This table lists the maximum zone-centre phonon frequency without LO shift, Poisson's ratio and longitudinal speed of sound of 8 crystals of space group P2/m, as calculated with PET-OMat-S in UPET 0.3.1.

```
crystal	max. phonon at Γ, no LO shift (cm⁻¹)	Poisson's ratio	longitudinal speed of sound (km/s)
BaCaMg4P4	332	0.22	6.06
BaSrMg4Sb4	253	0.24	4.05
Zr2TiN3	575	0.27	7.93
ZrHf5N6	517	0.27	5.84
Al5Ni2CuRu2	396	0.28	6.46
Co2Cu	272	0.32	5.52
V4GeSn3	333	0.33	4.35
Au3PdSn4	182	0.40	2.95
```

With 575 cm⁻¹, Zr2TiN3 has the highest maximum zone-centre phonon frequency without LO shift listed, while Au3PdSn4 has the lowest at 182 cm⁻¹. Maximum zone-centre phonon frequency without LO shift and longitudinal speed of sound tend to rise together here: a higher longitudinal speed of sound mostly comes with a higher maximum zone-centre phonon frequency without LO shift. BaCaMg4P4 and ZrHf5N6 go against this tendency. The longitudinal speed of sound of BaCaMg4P4 is higher (6.06 km/s against 5.84 km/s), but its maximum zone-centre phonon frequency without LO shift is lower (332 cm⁻¹ against 517 cm⁻¹).